**Calculated minimum optical phonon frequency, formation energy and density for crystals that contain tin**

This table collects calculated minimum optical phonon frequency, formation energy and density for 8 crystals that contain tin. The method throughout is r2SCAN, and the program is the unnamed code.

```
crystal            min. optical phonon at Γ (cm⁻¹)  formation energy (eV/atom)  density (g/cm³)
Si2GeSnO8 (P1)                                  77                      -2.296              3.4
Li2BeSnS4 (I-4)                                127                      -1.119              2.8
CaCu2SnSe3S (Cm)                                44                      -0.778              4.6
PtSnS4 (Imma)                                   75                      -0.510              5.5
Ag5Sn (R32)                                     65                       0.013             10.0
SiGeSn2 (P2_1/m)                                48                       0.074              5.0
CuSn4 (Ccce)                                    36                       0.127              7.5
Sn2SN2 (P6_3/mmc)                              -86                       0.147              6.6
```

As a rule, crystals with a higher formation energy also have a higher density, though the tendency is not strict. Sn2SN2 and Ag5Sn show an exception. The formation energy is higher for Sn2SN2 (0.147 eV/atom, against 0.013 eV/atom for Ag5Sn), yet the density of Sn2SN2 is lower: 6.6 g/cm³ against 10.0 g/cm³. The highest density in the table belongs to Ag5Sn (10.0 g/cm³). The lowest density belongs to Li2BeSnS4 (2.8 g/cm³). Where the table below lists a negative phonon frequency, read it as an imaginary frequency. The structure in that row is therefore not stable in this form.